# A table of maximum shift of a host atom and defect formation energy for fluorine interstitials

Below are 18 fluorine interstitials. For each one the table gives the maximum shift of a host atom and defect formation energy, as calculated with PBEsol in Quantum ESPRESSO.

| crystal | crystal structure | defect | max. shift of a host atom (Å) | defect formation energy (eV) |
|---|---|---|---|---|
| ZnF2 | P4_2/mnm | F interstitial, cell of 25 atoms | 0.9 | 4.7 |
| RuO2 | P4_2/mnm | F interstitial, cell of 25 atoms | 0.7 | 1.8 |
| Ga3InO6 | R3 | F interstitial, cell of 41 atoms | 0.2 | 1.7 |
| LiAsF6 | R-3 | F interstitial, cell of 33 atoms | 0.4 | 1.5 |
| LiPtF6 | R-3 | F interstitial, cell of 33 atoms | 0.4 | 1.3 |
| CaF2 | fluorite | F interstitial, cell of 25 atoms | 0.1 | 1.1 |
| BeSO4 | I-4 | F interstitial, cell of 31 atoms | 1.0 | 1.0 |
| Al2S3 | R-3c | F interstitial, cell of 31 atoms | 0.6 | -0.4 |
| MgZnO2 | P-6m2 | F interstitial, cell of 33 atoms | 0.2 | -0.5 |
| InAgSe2 | P-4m2 | F interstitial, cell of 33 atoms | 0.3 | -1.2 |
| Zn2SeS | P3m1 | F interstitial, +3% biaxial strain in the (0001) plane, cell of 37 atoms | 0.3 | -1.2 |
| CdSe | wurtzite | F interstitial, cell of 37 atoms | 0.3 | -1.5 |
| Cu2O | Pn-3m | F interstitial, cell of 25 atoms | 0.4 | -1.7 |
| ZnCd2SeS2 | P3m1 | F interstitial, cell of 25 atoms | 0.3 | -1.8 |
| Ga5SbAs4 | R3m | F interstitial, cell of 31 atoms | 0.2 | -2.1 |
| In4AsN3 | P-43m | F interstitial, cell of 33 atoms | 0.1 | -2.4 |
| PbHCl | P6_3/mmc | F interstitial, cell of 25 atoms | 1.5 | -2.5 |
| Al8Sb4As3P | C2 | F interstitial, cell of 33 atoms | 0.3 | -2.8 |

Of all entries, the F interstitial in ZnF2 has the highest defect formation energy at 4.7 eV, and the F interstitial in Al8Sb4As3P has the lowest defect formation energy at -2.8 eV. In this table, defect formation energy and maximum shift of a host atom show no clear relation to each other. Splitting the table, the 4 entries that contain fluorine come out at a mean defect formation energy of 2.1 eV, compared with -1.0 eV for the remainder. For the defects, charge is zero, and energies are for exchanging atoms with the pure elements.